**Summary: density and volume per atom of crystals of space group P6/mmm**

I calculated the density and volume per atom of 13 crystals of space group P6/mmm with PBE, using the unnamed code, and the values are collected below.

| crystal | density (g/cm³) | volume per atom (Å³) |
|---|---|---|
| BaPb4 | 8.33 | 38.51 |
| Zr2WGe2 | 7.26 | 23.39 |
| Cd2BiO2 | 6.50 | 23.81 |
| Zr3NbTe2 | 4.55 | 37.79 |
| TiMoSe4 | 4.04 | 31.47 |
| KI6 | 3.87 | 49.12 |
| GeP5 | 3.66 | 17.21 |
| Zn2GeN3 | 3.54 | 19.17 |
| NbC4 | 3.42 | 13.67 |
| Be2SbCl | 3.15 | 23.06 |
| ScInS3 | 2.92 | 29.08 |
| TiBe3AlB4 | 1.74 | 15.35 |
| K3Zn2 | 1.67 | 49.34 |

I find no clear link between the density and the volume per atom in this set. I obtain the density by dividing the mean atomic mass (in u) by the volume per atom (in Å³) and multiplying by 1.6605, which gives g/cm³.

K3Zn2 has the largest volume per atom in the table (49.34 Å³), and NbC4 has the smallest volume per atom (13.67 Å³). The mean volume per atom is 19.92 Å³ for the 3 crystals that contain germanium and 31.12 Å³ for the remaining ones.